We calculated the refractive index and band gap of 7 crystals that contain nitrogen with PBE in Quantum ESPRESSO, and the table summarizes the results. We took the structures as relaxed with LDA and did not relax them again.

```
crystal  structure  long-wavelength refractive index  band gap (eV)
Zr2SN2    P6_3/mmc                              3.09           0.61
YScAlN3       P3m1                              3.07           0.27
ScInN2        P3m1                              2.59           1.58
GaN       wurtzite                              2.37           2.12
Li3N      P6_3/mmc                              2.31           1.25
BN        wurtzite                              2.14           5.15
AlN       wurtzite                              2.12           4.33
```

Of all the crystals listed, BN has the largest band gap, at 5.15 eV. The smallest value belongs to YScAlN3, at 0.27 eV. The refractive index and the band gap tend to move in opposite directions here: a higher refractive index usually comes with a smaller band gap. The trend does not hold for Zr2SN2 and YScAlN3. The refractive index is 3.09 for Zr2SN2 and 3.07 for YScAlN3, while the band gap is 0.61 eV and 0.27 eV respectively, so the band gap of Zr2SN2 is larger. Down the group, the band gap falls steadily: BN 5.15 eV, AlN 4.33 eV, GaN 2.12 eV.